# Single layers: band gap, net spin moment per atom and ionisation energy

Here are 8 single layers, each with its band gap, net spin moment per atom and ionisation energy. The numbers come from calculations with PBE, run in GPAW 26.7.0.

```json
[
  {"crystal": "CrPO4", "band gap (eV)": 1.8, "net moment per atom (μB)": 0.500, "ionisation energy (eV)": 7.1},
  {"crystal": "Cr2IBr3Cl2", "band gap (eV)": 1.5, "net moment per atom (μB)": 0.750, "ionisation energy (eV)": 6.2},
  {"crystal": "NiCl2", "band gap (eV)": 1.2, "net moment per atom (μB)": 0.667, "ionisation energy (eV)": 6.6},
  {"crystal": "ScFeCl6", "band gap (eV)": 0.9, "net moment per atom (μB)": 0.625, "ionisation energy (eV)": 7.5},
  {"crystal": "MnBi2S4", "band gap (eV)": 0.8, "net moment per atom (μB)": 0.714, "ionisation energy (eV)": 5.6},
  {"crystal": "MnBi2Se4", "band gap (eV)": 0.6, "net moment per atom (μB)": 0.714, "ionisation energy (eV)": 5.2},
  {"crystal": "CrSBr", "band gap (eV)": 0.5, "net moment per atom (μB)": 1.000, "ionisation energy (eV)": 5.9},
  {"crystal": "MnNiP2S6", "band gap (eV)": 0.2, "net moment per atom (μB)": 0.700, "ionisation energy (eV)": 5.3}
]
```

The ionisation energy and the band gap mostly move together. A higher ionisation energy usually comes with a larger band gap. ScFeCl6 and Cr2IBr3Cl2 break the pattern. The ionisation energy of ScFeCl6, 7.5 eV, is higher than the 6.2 eV of Cr2IBr3Cl2. Even so, its band gap is smaller: 0.9 eV against 1.5 eV. ScFeCl6 has the highest ionisation energy in the table. The lowest belongs to MnBi2Se4.